### Table of band gap and volume per atom for crystals that contain aluminium

We calculated the band gap and volume per atom of 7 crystals that contain aluminium with PBE in VASP 6.6.1, and the table summarizes the results.

```
crystal             band gap (eV)  volume per atom (Å³)
AlIn3Sb2As2 (Cm)            0.000                  31.4
AlAgTe2 (I-42d)             1.037                  31.4
TaAlCoCu (P4mm)             0.000                  13.5
La3Al2GaO9 (P-3m1)          3.439                  11.4
Al2GaN3 (Immm)              2.488                   8.9
AlIn3P4 (R3m)               0.880                  24.9
Li2AlGaO4 (C2/m)            4.512                   8.7
```

- The volume per atom and the band gap tend to move in opposite directions here: a larger volume per atom usually comes with a smaller band gap.
- Compare AlAgTe2 with TaAlCoCu. Although AlAgTe2 has the larger volume per atom (31.4 Å³ versus 13.5 Å³), its band gap of 1.037 eV is larger than the 0.000 eV of TaAlCoCu.
- The mean band gap is 3.480 eV for the 3 crystals that contain gallium and 0.479 eV for all others.